Crystals that contain sulfur: density and maximum atomic spin moment

We calculated the density and maximum atomic spin moment of 12 crystals that contain sulfur with PBE+D3(BJ), using VASP. The values are collected below.

```
crystal            density (g/cm³)  max. spin moment of an atom (μB)
TiPS3 (R-3)                    3.2                             0.502
MnGa2S4 (R3m)                  3.8                             3.900
ZrVS4 (P2/m)                   4.0                             0.989
TiVMo2S8 (P-6m2)               4.4                             0.764
ZrVSeS3 (P3m1)                 4.4                             1.115
NbFeS4 (P-6m2)                 4.5                             1.501
NbCrS4 (Cm)                    4.5                             0.414
V2WMoS8 (P3m1)                 5.2                             0.717
Fe3Se2S (P3m1)                 5.8                             2.379
VWS4 (R3m)                     6.0                             0.643
Hf3V2Se8S2 (P3m1)              6.8                             1.254
VWSe3S (P3m1)                  7.4                             0.827
```

In this set, the density does not follow the maximum atomic spin moment in any clear way. At the two ends of the maximum atomic spin moment range are MnGa2S4, with 3.900 μB, and NbCrS4, with 0.414 μB.